The distance to the site's neighbours, density of states near the Fermi level and change in volume per atom of point defects in crystals that contain tin

The table below lists the distance to the site's neighbours, density of states near the Fermi level and change in volume per atom of 11 point defects in crystals that contain tin, all calculated with PBE+D3(BJ) in VASP 6.6.1.

| crystal | crystal structure | defect | mean distance to neighbours (Å) | DOS within 0.4 eV of the Fermi level (states/eV per atom) | change in volume (%) |
|---|---|---|---|---|---|
| SnO | P4/nmm | 25% In | 2.2738 | 0.17 | -3.75 |
| PtSnSe3S | P3m1 | As-doped, cell of 24 atoms | 2.6968 | 0.20 | -1.47 |
| ZrSnTeS3 | P3m1 | Al-doped, cell of 36 atoms | 2.4675 | 0.24 | -2.55 |
| GeSn3C2 | P3m1 | 25% N | 2.2460 | 0.25 | 1.30 |
| TiSnSe2S2 | P3m1 | 12.5% P | 2.5657 | 0.30 | -2.15 |
| NbSn2S6 | P-3m1 | 12.5% In | 2.5842 | 0.33 | -0.53 |
| TiNbSn2S8 | P3m1 | 12.5% As | 2.6311 | 0.34 | -0.74 |
| Ti2Sn2Te3S5 | Pm | 10% Cl | 2.7243 | 0.37 | 2.08 |
| Sn2Te2SeS | P3m1 | 25% Bi | 2.9253 | 0.40 | 1.74 |
| ReSnSeS3 | P3m1 | Ta-doped, cell of 24 atoms | 2.5108 | 0.47 | -0.01 |
| TiSnTe2S2 | P3m1 | Bi-doped, cell of 24 atoms | 2.6773 | 0.48 | 1.55 |

The density of states near the Fermi level ranges from 0.17 states/eV per atom for SnO with 25% In up to 0.48 states/eV per atom for Bi-doped TiSnTe2S2. In most cases a higher density of states near the Fermi level goes with a larger change in volume per atom. One exception concerns TiNbSn2S8 with 12.5% As and GeSn3C2 with 25% N. The density of states near the Fermi level is higher for TiNbSn2S8 with 12.5% As (0.34 states/eV per atom) than for GeSn3C2 with 25% N (0.25 states/eV per atom), while the change in volume per atom of TiNbSn2S8 with 12.5% As, at -0.74 %, is smaller than that of GeSn3C2 with 25% N, at 1.30 %.